For 9 point defects in crystals that contain titanium we calculated the change in volume per atom and density of states near the Fermi level with r2SCAN+D3(BJ)-ATM, running the unnamed code, and the results are summarised below.

```
crystal,crystal structure,defect,change in volume (%),DOS within 0.4 eV of the Fermi level (states/eV per atom)
Ti2N,I4_1/amd,25% V,-3.7,0.526
TiN,rock salt,"Si-doped, cell of 54 atoms",-0.6,0.387
TiAu2,I4/mmm,"Zn-doped, cell of 27 atoms",-0.4,0.523
Ti2Pd,I4/mmm,20% Pt,-0.1,0.668
ZrHfTiN3,P3m1,11.1% Sc,-0.3,0.325
HfTiSi2Ge2,F222,25% Sc,0.2,0.351
TiNbW2Se4S4,P-6m2,25% Sb,1.3,0.538
HfTi4N5,R-3m,20% S,10.2,0.478
TiAl3,Cu3Au type,"Nb-doped, cell of 32 atoms",0.2,0.514
```

We see no obvious link between density of states near the Fermi level and change in volume per atom in this set. Ti2Pd with 20% Pt has the highest density of states near the Fermi level in the table (0.668 states/eV per atom), and ZrHfTiN3 with 11.1% Sc the lowest density of states near the Fermi level (0.325 states/eV per atom). Splitting the table, the 3 crystals that contain hafnium give a mean density of states near the Fermi level of 0.385 states/eV per atom, the remainder 0.526 states/eV per atom.